This table gives the net spin moment per atom, density and formation energy of 12 crystals of space group Pm-3m as calculated with PBEsol in VASP.

```json
[
  {"crystal": "Zr3VO8", "net moment per atom (μB)": 0.08, "density (g/cm³)": 6.1, "formation energy (eV/atom)": -3.113},
  {"crystal": "Mg3FeO4", "net moment per atom (μB)": 0.49, "density (g/cm³)": 4.2, "formation energy (eV/atom)": -2.309},
  {"crystal": "MgFe3O4", "net moment per atom (μB)": 1.50, "density (g/cm³)": 5.6, "formation energy (eV/atom)": -1.353},
  {"crystal": "MnAlCo2", "net moment per atom (μB)": 1.00, "density (g/cm³)": 7.4, "formation energy (eV/atom)": -0.313},
  {"crystal": "Mn3AlC", "net moment per atom (μB)": 0.75, "density (g/cm³)": 6.4, "formation energy (eV/atom)": -0.254},
  {"crystal": "TiIn3N4", "net moment per atom (μB)": 0.11, "density (g/cm³)": 7.8, "formation energy (eV/atom)": -0.146},
  {"crystal": "Co3SnC", "net moment per atom (μB)": 0.28, "density (g/cm³)": 9.4, "formation energy (eV/atom)": -0.077},
  {"crystal": "Mn3InC", "net moment per atom (μB)": 0.86, "density (g/cm³)": 8.4, "formation energy (eV/atom)": -0.047},
  {"crystal": "MnNi2Sb", "net moment per atom (μB)": 1.05, "density (g/cm³)": 8.8, "formation energy (eV/atom)": 0.008},
  {"crystal": "Fe13Sn3", "net moment per atom (μB)": 1.78, "density (g/cm³)": 9.0, "formation energy (eV/atom)": 0.033},
  {"crystal": "Mn4Co8Pb3Sb", "net moment per atom (μB)": 1.32, "density (g/cm³)": 11.1, "formation energy (eV/atom)": 0.146},
  {"crystal": "CoNi3W8", "net moment per atom (μB)": 0.18, "density (g/cm³)": 15.2, "formation energy (eV/atom)": 0.799}
]
```

As a rule, where the density is higher, the formation energy is higher too. The tendency does not hold for Co3SnC compared with MnNi2Sb. With 9.4 g/cm³ its density is higher than the 8.8 g/cm³ of MnNi2Sb, while its formation energy of -0.077 eV/atom is lower than 0.008 eV/atom. The highest formation energy in this set belongs to CoNi3W8 (0.799 eV/atom) and the lowest to Zr3VO8 (-3.113 eV/atom).